# Calculated maximum atomic spin moment and maximum gap near the Fermi level of point defects in crystals that contain selenium

The table below lists the maximum atomic spin moment and maximum gap near the Fermi level of 6 point defects in crystals that contain selenium, calculated with RPBE in SIESTA 5.4.2. The crystal structures used in these calculations had previously been relaxed with PBEsol.

| crystal | crystal structure | defect | max. spin moment of an atom (μB) | max. gap near the Fermi level (eV) |
|---|---|---|---|---|
| NaInSe2 | R-3m | P-doped, cell of 28 atoms | 0.2 | 1.1 |
| InCuSe2 | I-42d | 25% Ti | 0.9 | 0.4 |
| Mg3Zn3SeS5 | P3m1 | Sb-doped, cell of 48 atoms | 0.6 | 1.0 |
| ZnSe | zinc blende | H interstitial, cell of 33 atoms | 0.3 | 1.5 |
| LaCuSeO | P4/nmm | Zr-doped, cell of 32 atoms | 0.5 | 1.0 |
| Cr2CdSe4 | spinel | P-doped, cell of 28 atoms | 3.2 | 0.3 |

Of all entries, the H interstitial in ZnSe shows the largest maximum gap near the Fermi level and P-doped Cr2CdSe4 the smallest, with values of 1.5 eV and 0.3 eV. Crystals with a larger maximum atomic spin moment tend to have a smaller maximum gap near the Fermi level. One counterexample is the H interstitial in ZnSe, whose maximum atomic spin moment of 0.3 μB is larger than that of P-doped NaInSe2 (0.2 μB). Its maximum gap near the Fermi level of 1.5 eV is nevertheless larger than the 1.1 eV found for P-doped NaInSe2.